## Crystals of space group Cm and their calculated formation energies

The following table holds calculated values. It gives the formation energies for 10 crystals of space group Cm. The calculations used PBE in Quantum ESPRESSO 7.5. The mean atomic mass is not a result of the calculations. It follows from the formula of each crystal.

\begin{tabular}{lrr}
\hline
crystal & formation energy (eV/atom) & mean atomic mass (u) \\
\hline
LuGa3O6 & -2.2102 & 48.01 \\
Al3InAs3N & -0.2716 & 54.32 \\
Al5Cu3AgAu & -0.1918 & 63.04 \\
ZrNb2WN4 & -0.9006 & 64.61 \\
ZrHfTi2O8 & -3.2424 & 41.12 \\
AlGa3Sb2As2 & -0.2314 & 78.69 \\
Bi3Sb5 & 0.0033 & 154.47 \\
Ga2In4As3P3 & -0.2571 & 76.37 \\
Ni5Pd3Si8 & -0.4661 & 52.34 \\
Ga5SbAsPN2 & -0.1278 & 60.43 \\
\hline
\end{tabular}

The table shows a tendency. The formation energy mostly grows with the mean atomic mass. Ga2In4As3P3 and Ga5SbAsPN2 form an exception. Ga2In4As3P3 has the higher mean atomic mass of the two, with 76.37 u against 60.43 u. Its formation energy, however, is lower, with −0.2571 eV/atom against −0.1278 eV/atom. Bi3Sb5 has the highest formation energy in the table, at 0.0033 eV/atom. ZrHfTi2O8 has the lowest, at −3.2424 eV/atom.